We calculated the outward shift of the neighbours, maximum gap near the Fermi level and maximum shift of a host atom of 16 point defects in crystals that contain sulfur with PBEsol, running the calculations in VASP 6.6.1. The table gathers the results.

| crystal | crystal structure | defect | mean outward shift of neighbours (Å) | max. gap near the Fermi level (eV) | max. shift of a host atom (Å) |
|---|---|---|---|---|---|
| KYSO | Pmm2 | O vacancy, cell of 31 atoms | 0.22 | 0.86 | 0.22 |
| PtSnS4 | Imma | Sn-on-Pt antisite, cell of 24 atoms | 0.18 | 0.74 | 0.20 |
| CdZnS2 | P-4m2 | Cd-on-Zn antisite, cell of 32 atoms | 0.17 | 1.36 | 0.17 |
| Zn3TeSeS | P3m1 | Te-on-Se antisite, cell of 24 atoms | 0.12 | 0.43 | 0.19 |
| SiSn3S8 | – | S vacancy (site 2 of 3), sheet, cell of 23 atoms | 0.09 | 0.51 | 0.53 |
| MgZn3HgS5 | R3m | Mg-on-Zn antisite (site 2 of 3), cell of 30 atoms | 0.09 | 1.03 | 0.10 |
| ZnCd5Se4S2 | P3m1 | Se-on-S antisite (site 1 of 2), cell of 36 atoms | 0.09 | 0.59 | 0.10 |
| ZrHf2Se3S3 | – | S-on-Se antisite (next to 1 Hf and 2 Zr), sheet, cell of 27 atoms | -0.02 | 0.64 | 0.02 |
| SeS | C2 | S-on-Se antisite (site 1 of 2), cell of 24 atoms | -0.06 | 0.99 | 0.08 |
| Hg4SeS3 | P-43m | S vacancy, cell of 31 atoms | -0.08 | 0.46 | 0.78 |
| CoSbS | P2_13 | S-on-Sb antisite, cell of 24 atoms | -0.16 | 0.26 | 0.20 |
| Sb2S3 | – | Sb-on-S antisite (1-fold site), sheet, cell of 30 atoms | -0.20 | 0.54 | 0.22 |
| ZnS | R3m | S vacancy (site 3 of 4), cell of 31 atoms | -0.22 | 1.69 | 0.55 |
| Cd3SeS2 | P3m1 | Se vacancy, cell of 23 atoms | -0.28 | 1.09 | 0.52 |
| Cd3HgS4 | P3m1 | S vacancy (site 3 of 4), cell of 31 atoms | -0.33 | 0.96 | 0.73 |
| Cd3TeSeS | P3m1 | Te vacancy, cell of 23 atoms | -0.35 | 0.65 | 0.64 |

The largest maximum gap near the Fermi level belongs to the S vacancy in ZnS (1.69 eV), the smallest to the S-on-Sb antisite in CoSbS (0.26 eV). The maximum gap near the Fermi level and the outward shift of the neighbours do not follow each other in any clear way across these crystals. Even with nearly equal maximum gap near the Fermi level, at 0.64 eV for the S-on-Se antisite in ZrHf2Se3S3 and 0.65 eV for the Te vacancy in Cd3TeSeS, the two crystals differ clearly in outward shift of the neighbours, which is -0.02 Å and -0.35 Å.